This memo covers 6 point defects in crystals that contain nitrogen. Their change in volume per atom and density of states near the Fermi level were calculated with the unnamed code using r2SCAN, and the results are tabulated below.

```
crystal    crystal structure                      defect  change in volume (%)  DOS within 0.4 eV of the Fermi level (states/eV per atom)
Sc3GeN2             P6_3/mmc   O-doped, cell of 36 atoms                -0.183                                                      0.219
Nb2CN                     Pm                     12.5% B                 0.529                                                      0.336
MoN                   P6_3mc  Hf-doped, cell of 48 atoms                 0.703                                                      0.382
Zr3InN2             P6_3/mmc   B-doped, cell of 36 atoms                 1.325                                                      0.438
Zr3HfTiN5                R3m                       20% C                 1.625                                                      0.314
ZrHf7CN7                  Cm   S-doped, cell of 32 atoms                 2.965                                                      0.224
```

For density of states near the Fermi level, the extremes are B-doped Zr3InN2 at 0.438 states/eV per atom and O-doped Sc3GeN2 at 0.219 states/eV per atom, the former being the highest and the latter the lowest in the table. For this set of crystals, knowing the change in volume per atom gives little guide to the density of states near the Fermi level.